Band gap and electron affinity of films with (001) faces that contain chlorine

The table lists the band gap and electron affinity of 12 films with (001) faces that contain chlorine, as calculated with r2SCAN in VASP 6.6.1.

```
crystal,crystal structure,film,band gap (eV),electron affinity (eV)
CsCl(001),rock salt,14.2 Å,5.356,0.706
NaCl(001),rock salt,8.4 Å,5.941,1.095
CsClO4(001),F-43m,12.1 Å,6.307,1.101
BaCl2(001),Pnma,18.7 Å,5.707,1.202
CaCl2(001),Pnnm,8.2 Å,5.889,1.577
CsAgCl2(001),Cmcm,8.3 Å,3.291,2.350
TlCl(001),rock salt,19.0 Å,3.205,2.475
Na2AgCl3(001),–,"8 Å, Na at the surface",2.554,2.518
InCl(001),Cmcm,11.2 Å,1.999,3.216
AgCl(001),rock salt,10.9 Å,1.618,4.147
CdCl2(001),Pnnm,5.8 Å,3.087,4.518
Rb2CuBr2Cl2(001),Cmce,3.6 Å,1.220,4.800
```

Crystals with a larger electron affinity tend to have a smaller band gap. This tendency is not followed by CsClO4(001) and CsCl(001). Although CsClO4(001) has the larger electron affinity (1.101 eV against 0.706 eV), its band gap is larger (6.307 eV against 5.356 eV). Also inconsistent with the tendency are the values for CdCl2(001) and InCl(001). The band gap of CdCl2(001) is larger (3.087 eV against 1.999 eV), even though CdCl2(001) has the larger electron affinity (4.518 eV against 3.216 eV). Averaged over the 3 crystals that contain caesium, the electron affinity is 1.386 eV. For the other crystals the average is 2.839 eV. The electron affinity ranges from 0.706 eV for CsCl(001) to 4.800 eV for Rb2CuBr2Cl2(001).